## Density, formation energy, mean nearest-neighbour distance and band gap of crystals that contain scandium

For 10 crystals that contain scandium we computed the density, formation energy, mean nearest-neighbour distance and band gap with LDA in VASP 6.6.1, and the results are collected in the table.

```
crystal             density (g/cm³)  formation energy (eV/atom)  mean nearest-neighbour distance (Å)  band gap (eV)
YSc5N6 (P-3m1)                  4.8                      −2.254                               2.2432            0.0
La3Sc (Cu3Au type)              6.4                       0.029                               3.4857            0.0
Sc4AlInN6 (Cmmm)                5.2                      −1.722                               2.1470            0.2
ScGa3O6 (R3)                    5.9                      −2.644                               1.9302            3.6
ScInN2 (Pna2_1)                 5.4                      −1.070                               2.0906            2.1
Mg2ScTaO6 (Fm-3m)               5.0                      −2.817                               2.1153            1.1
ScHgPd2 (Heusler)              11.5                      −0.713                               2.7802            0.0
ScAl3N4 (P-43m)                 3.4                      −1.688                               1.9208            3.2
Sc4CdSnC2 (P-6m2)               5.2                      −0.610                               2.4721            0.0
MgSc7 (P-6m2)                   3.1                       0.027                               3.1142            0.0
```

If you compare two crystals from the table, the one with the larger mean nearest-neighbour distance usually has the smaller band gap. An example that breaks the trend is ScGa3O6, which has a larger mean nearest-neighbour distance than ScAl3N4 (1.9302 Å and 1.9208 Å) but a band gap that is larger (3.6 eV and 3.2 eV). The mean nearest-neighbour distance spans the range from 1.9208 Å for ScAl3N4 to 3.4857 Å for La3Sc.

With LDA, calculated band gaps usually come out smaller than those found by measurement.